Calculated values: volume per atom and minimum direct gap of crystals that contain copper

The table below lists the volume per atom and minimum direct gap of 11 crystals that contain copper, calculated with WC in SIESTA 5.4.2. As a quantity determined by the formula, the mean atomic mass is not among the calculated results.

| crystal | structure | volume per atom (Å³) | minimum direct gap (eV) | mean atomic mass (u) |
|---|---|---|---|---|
| AlCuTe2 | Pmn2_1 | 27.61 | 0.228 | 86.43 |
| VCu3Se4 | P-43m | 20.96 | 1.235 | 69.68 |
| TiCu2HgS4 | I-42m | 19.91 | 0.584 | 62.97 |
| TaCu3S4 | P-43m | 20.43 | 2.414 | 62.48 |
| LaCuO2 | R-3m | 17.70 | 2.448 | 58.61 |
| Cu2ZnSnS4 | I-4 | 19.76 | 0.195 | 54.93 |
| NaLiCu2Se2 | P4mm | 17.58 | 0.375 | 52.49 |
| MgCu2SnS4 | I-4 | 20.60 | 0.354 | 49.79 |
| GaInCu2O4 | P-3m1 | 12.48 | 0.894 | 46.95 |
| CuScO2 | P6_3/mmc | 12.58 | 2.437 | 35.12 |
| ScAlCu2O4 | P-3m1 | 11.31 | 2.332 | 32.88 |

A higher mean atomic mass tends to go with a larger volume per atom, although the relation is not strict. Against this tendency, the volume per atom of LaCuO2 is smaller than that of MgCu2SnS4, 17.70 Å³ as opposed to 20.60 Å³, even though LaCuO2 has the higher mean atomic mass of the two (58.61 u as opposed to 49.79 u). Taken as a group, the 4 crystals that contain oxygen average 13.52 Å³ in volume per atom. The others average 20.98 Å³. The largest volume per atom belongs to AlCuTe2 (27.61 Å³), the smallest to ScAlCu2O4 (11.31 Å³).